For 15 crystals that contain sulfur, the minimum direct gap, volume per atom and density were calculated with mBEEF using VASP, and the values are given below.

```
crystal            minimum direct gap (eV)  volume per atom (Å³)  density (g/cm³)
MgZnS2 (I-42d)                       3.688                21.384             2.99
Mg2SeS (P-4m2)                       3.952                24.263             2.73
GaAuSnS4 (I-4)                       1.253                24.158             5.04
CdS (P6_3mc)                         1.856                25.827             4.64
CdZnS2 (I-42d)                       2.281                22.603             4.44
CaWS4 (I4_1/a)                       1.411                25.408             3.84
CdS (wurtzite)                       1.892                25.831             4.64
CdS (zinc blende)                    1.827                25.800             4.65
MgCd2HgS4 (I-42m)                    1.848                25.022             4.79
ZnBeS2 (I-42d)                       3.952                16.967             3.39
LaSO (Cmce)                          2.561                19.566             5.29
Sr2MgS3 (P-3m1)                      4.014                24.227             3.38
Mg2Cd3S5 (I-4m2)                     2.654                24.430             3.71
CdHgS2 (R3m)                         0.658                26.009             6.02
MgS (P4_2/mnm)                       4.614                23.474             1.99
```

The highest density in the table is found for CdHgS2 (6.02 g/cm³), the lowest for MgS (1.99 g/cm³). Crystals with a higher density tend to have a smaller minimum direct gap. This tendency is not followed by LaSO and CaWS4. Although LaSO has the higher density (5.29 g/cm³, compared with 3.84 g/cm³ for CaWS4), its minimum direct gap of 2.561 eV is larger than the 1.411 eV of CaWS4. Averaged over the 6 crystals that contain magnesium, the density is 3.27 g/cm³, while the remaining crystals average 4.66 g/cm³.